## Calculated values of mean nearest-neighbour distance, minimum optical phonon frequency and density for crystals of space group P6_3mc

Calculations with MACE-MPA-0, carried out in MACE, gave the mean nearest-neighbour distance, minimum optical phonon frequency and density of 6 crystals of space group P6_3mc shown in the table. The mean atomic mass column was determined from the composition alone and did not depend on the calculations.

```
crystal  mean nearest-neighbour distance (Å)  min. optical phonon at Γ (cm⁻¹)  density (g/cm³)  mean atomic mass (u)
SnSiO4                                1.6704                          −133.39             2.55                  35.1
Mg2HgS3                               2.4894                            21.41             3.90                  57.6
SiGe6O8                               1.8368                          −105.55             4.07                  39.5
SiSn                                  2.6064                            34.48             4.46                  73.4
SrSnSe3                               2.8472                           −68.72             4.96                  88.6
LaAuPb                                3.0104                            47.80            10.90                 181.0
```

In most cases, a higher minimum optical phonon frequency was accompanied by a higher mean atomic mass. For Mg2HgS3 and SrSnSe3, the relation was reversed: Mg2HgS3 had the higher minimum optical phonon frequency (21.41 cm⁻¹, compared with −68.72 cm⁻¹), yet its mean atomic mass (57.6 u) was lower than that of SrSnSe3 (88.6 u). In the table, imaginary phonon frequencies were listed as negative numbers. Their presence showed that the structure was not stable in the form considered.